We ran LDA in SIESTA on 16 crystals that contain molybdenum. What came out is the formation energy and density you see in the table. Don't count the mean atomic mass as a result. It comes from the formula alone. Keep in mind that LDA tends to underestimate volumes a little. The densities are then a little too high.

```
crystal    structure  formation energy (eV/atom)  density (g/cm³)  mean atomic mass (u)
WMo3Te7S          Pm                       -0.24            8.111                 116.4
Sr2WMoO8         I-4                       -2.98            5.809                  48.6
ReMoP2Cl2      P-6m2                        0.00            7.187                  69.2
Hf2WMoO10         Cm                       -2.96            7.236                  56.9
MoSeS          P-6m2                       -0.93            6.273                  69.0
WMo3S8            Pm                       -0.96            5.888                  60.7
ZrMoN2         P-3m1                       -1.47            8.325                  53.8
ReW2MoTe8         Pm                       -0.04            9.374                 139.2
VW2MoS8         Pmm2                       -1.15            6.422                  64.3
TiMoCN            Cm                       -0.88            6.737                  42.5
TiMo3Te8       P-6m2                       -0.31            7.589                 113.0
TaVMo2O11        R3m                       -2.50            4.706                  40.0
VReMo2S8        Pmm2                       -1.05            5.857                  57.1
ReWMo2Se8       Pmm2                       -0.53            8.517                  99.5
IrMoGe2         P2_1                       -0.16           12.211                 108.4
WMoSe4            Pm                       -0.53            8.151                  99.3
```

For the density, the two ends are IrMoGe2 at 12.211 g/cm³ and TaVMo2O11 at 4.706 g/cm³. Now compare the density with the mean atomic mass. A higher density mostly comes with a higher mean atomic mass. Here's an exception. The density of ZrMoN2, 8.325 g/cm³, is higher than the 7.187 g/cm³ of ReMoP2Cl2. Even so, the mean atomic mass of ZrMoN2 is lower: 53.8 u, where ReMoP2Cl2 has 69.2 u. Why is ReMoP2Cl2 less dense than ZrMoN2? Its atoms are heavier, after all. The answer is space. Each atom in ReMoP2Cl2 takes 15.98 Å³, against 10.73 Å³ in ZrMoN2. Density is mean atomic mass over volume per atom. So the extra room wins. Same thing with Hf2WMoO10 and MoSeS. Look at density first. Hf2WMoO10 is at 7.236 g/cm³ and MoSeS is at 6.273 g/cm³, so Hf2WMoO10 has the higher density. Now mean atomic mass. Hf2WMoO10 is at 56.9 u and MoSeS is at 69.0 u. So the mean atomic mass of Hf2WMoO10 is lower. MoSeS has heavier atoms than Hf2WMoO10. Still, MoSeS is the less dense one. That is because its atoms take up more room: 18.26 Å³ per atom against 13.06 Å³. The volume difference is the whole story here. Mean density: 5.662 g/cm³ for the 3 crystals that contain vanadium, 7.801 g/cm³ for the others.